We ran PBEsol in the unnamed plane-wave code on 8 films with (11-20) faces. What came out is the band gap and surface energy you see in the table.

<table>
<tr><th>crystal</th><th>crystal structure</th><th>film</th><th>band gap (eV)</th><th>surface energy (J/m²)</th></tr>
<tr><td>Ni2SbAs(11-20)</td><td>P-6m2</td><td>11.3 Å</td><td>0.0</td><td>1.11</td></tr>
<tr><td>Al3Ni2(11-20)</td><td>P-3m1</td><td>4.0 Å</td><td>0.0</td><td>1.89</td></tr>
<tr><td>Zr2Hf2CN3(11-20)</td><td>R3m</td><td>4.8 Å</td><td>0.0</td><td>3.27</td></tr>
<tr><td>MgMnMo2N4(11-20)</td><td>P-3m1</td><td>4.3 Å</td><td>0.0</td><td>2.98</td></tr>
<tr><td>GaInBiAs(11-20)</td><td>R3m</td><td>8.8 Å</td><td>0.6</td><td>0.44</td></tr>
<tr><td>BaNiO3(11-20)</td><td>P6_3mc</td><td>5.6 Å</td><td>0.9</td><td>0.86</td></tr>
<tr><td>AlP(11-20)</td><td>wurtzite</td><td>5.8 Å</td><td>1.2</td><td>0.97</td></tr>
<tr><td>InF3(11-20)</td><td>R-3c</td><td>13.5 Å</td><td>2.9</td><td>0.71</td></tr>
</table>

The surface energy and the band gap mostly pull in opposite directions. The crystals with the higher surface energy tend to have the smaller band gap. But look at AlP(11-20) and GaInBiAs(11-20). AlP(11-20) has the higher surface energy, 0.97 J/m² against 0.44 J/m². Yet its band gap is larger: 1.2 eV against 0.6 eV.